## Formation energy and isotopically pure lattice thermal conductivity at 300 K across a set of crystals that contain mercury

In VASP, with r2SCAN, the formation energy and isotopically pure lattice thermal conductivity at 300 K were calculated for 12 crystals that contain mercury, and the table reports the results.

```
crystal,structure,formation energy (eV/atom),"lattice thermal conductivity at 300 K, single isotopes (W/(m K))"
MgHgTe2,I-42d,-0.613,1.04
HgTe,zinc blende,-0.194,1.29
MgHgS2,I-42d,-0.920,1.30
HgCdTe2,P3m1,-0.371,1.41
MgHgTe2,P3m1,-0.613,2.12
ZnHgSeS,R3m,-0.535,2.16
Zn2HgS3,R3m,-0.683,2.23
Zn2HgSe2S,Imm2,-0.642,2.30
MgZnHgS3,P3m1,-0.913,2.36
ZnBeHgS3,P3m1,-0.699,2.46
CaHgF4,P4/nmm,-2.934,2.77
CaHgF4,P4/mmm,-2.934,3.27
```

- Among these crystals, CaHgF4 (P4/mmm) has the highest isotopically pure lattice thermal conductivity at 300 K, at 3.27 W/(m K), while MgHgTe2 (I-42d) has the lowest, at 1.04 W/(m K).
- Crystals with a higher isotopically pure lattice thermal conductivity at 300 K mostly have a lower formation energy.
- An exception is Zn2HgSe2S against MgHgS2: Zn2HgSe2S has the higher isotopically pure lattice thermal conductivity at 300 K of the two (2.30 W/(m K) against 1.30 W/(m K)), yet its formation energy of -0.642 eV/atom is higher than that of MgHgS2 (-0.920 eV/atom).

Calculations of this kind do not show whether all of these crystals can be made, and some exist only on paper.